# Films with (001) faces: calculated density of states near the Fermi level and mean nearest-neighbour distance

Using PBE as implemented in GPAW 26.7.0, we computed the density of states near the Fermi level and mean nearest-neighbour distance of 8 films with (001) faces. The table below summarizes these values.

| crystal | crystal structure | film | DOS within 0.2 eV of the Fermi level (states/eV per atom) | mean nearest-neighbour distance (Å) |
|---|---|---|---|---|
| AlNi(001) | P2_13 | 6.9 Å | 0.50 | 2.4011 |
| Co(001) | fcc | 7.0 Å | 1.22 | 2.4466 |
| ScP(001) | – | 11 Å, Sc at the surface | 0.13 | 2.6169 |
| VPt2(001) | Immm | 12.6 Å | 1.18 | 2.7029 |
| TiTa2(001) | – | 10 Å, Ti at the surface | 1.39 | 2.8122 |
| BaZn2(001) | Imma | 4.1 Å | 1.05 | 2.8572 |
| ScAu2(001) | I4/mmm | 8.8 Å | 0.87 | 2.9060 |
| In(001) | I4/mmm | 11.6 Å | 0.58 | 3.3855 |

The mean nearest-neighbour distance ranges from 2.4011 Å for AlNi(001) up to 3.3855 Å for In(001). The density of states near the Fermi level does not follow the mean nearest-neighbour distance in any evident way across this set.